**Table of formation energy and Fermi velocity for crystals that contain titanium**

This table holds calculated values, not measured ones: the formation energy and Fermi velocity of 7 crystals that contain titanium, obtained with r2SCAN in GPAW 26.7.0. The mean atomic mass is not a result of the calculations. It follows from the formula.

| crystal | formation energy (eV/atom) | mean Fermi velocity (×10⁵ m/s) | mean atomic mass (u) |
|---|---|---|---|
| TiW (Cmmm) | 0.01 | 4.20 | 115.9 |
| Ti2Cu (I4/mmm) | -0.13 | 3.63 | 53.1 |
| TiGe (P6_3/mmc) | -0.23 | 3.50 | 60.2 |
| ZrTiGe2 (P4/mmm) | -0.66 | 3.73 | 71.1 |
| TiVCN (P4/mmm) | -1.20 | 4.85 | 31.2 |
| TiAlN2 (R-3m) | -1.54 | 5.03 | 25.7 |
| HfTiN2 (P4/mmm) | -1.88 | 7.61 | 63.6 |

- On the whole, the Fermi velocity is lower where the formation energy is higher, though not in every case.
- Compare TiW with TiGe. Although TiW has the higher formation energy, 0.01 eV/atom against -0.23 eV/atom, its Fermi velocity of 4.20 ×10⁵ m/s is higher than that of TiGe, 3.50 ×10⁵ m/s.
- I find the highest formation energy for TiW, 0.01 eV/atom, and the lowest for HfTiN2, -1.88 eV/atom.
- If I take the 3 crystals that contain nitrogen, their formation energies average -1.54 eV/atom. For the rest of the table the average is -0.25 eV/atom.